Calculated with rev-vdW-DF2 in VASP, the mean nearest-neighbour distance, maximum atomic spin moment and degree of spin polarisation near the Fermi level of 6 crystals that contain tellurium are set out below. The mean atomic mass requires no calculation, being determined by the formula.

```
crystal            mean nearest-neighbour distance (Å)  max. spin moment of an atom (μB)  mean atomic mass (u)  degree of spin polarisation (%)
TaCrTe4 (P2/m)                                   2.726                             2.667                   124                             5.94
NbCrTe4 (P2/m)                                   2.722                             2.575                   109                             7.06
VReTe2Se2 (P-6m2)                                2.609                             0.773                   108                            23.96
MnNiTe2 (R3m)                                    2.559                             3.244                    92                            32.67
NbFeTe2Se2 (P2/m)                                2.542                             1.033                    94                            40.44
Mn2TeSe (P4mm)                                   2.423                             1.574                    79                            44.29
```

Sorting the table by degree of spin polarisation near the Fermi level gives precisely the opposite order to sorting it by mean nearest-neighbour distance.